The table lists the volume per atom and formation energy of 10 crystals that contain oxygen, calculated with WC in SIESTA.

```
crystal,structure,volume per atom (Å³),formation energy (eV/atom)
ScInGe2O7,C2,12.865,-2.166
Sr2SnO4,Cmce,15.067,-2.552
NbVO4,Cmmm,10.824,-2.643
SiO2,P6_222,13.796,-2.801
Ti2NbVO8,C222,11.673,-2.910
NaTi2O4,Pnma,10.368,-3.025
SrZrHfPbO6,F-43m,14.086,-3.056
BaCaNb2O6,P4/mmm,13.130,-3.097
Zr2HfTiO8,I-4,10.911,-3.534
SrHfO3,R-3c,13.549,-3.568
```

The volume per atom does not follow the formation energy in any clear way here. A similar formation energy, −3.025 eV/atom for NaTi2O4 and −3.056 eV/atom for SrZrHfPbO6, does not bring a similar volume per atom. The values are 10.368 Å³ and 14.086 Å³. Crystals that contain titanium, 3 in this table, reach a mean volume per atom of 10.984 Å³, while the others average 13.331 Å³. The volume per atom ranges from 10.368 Å³ for NaTi2O4 to 15.067 Å³ for Sr2SnO4.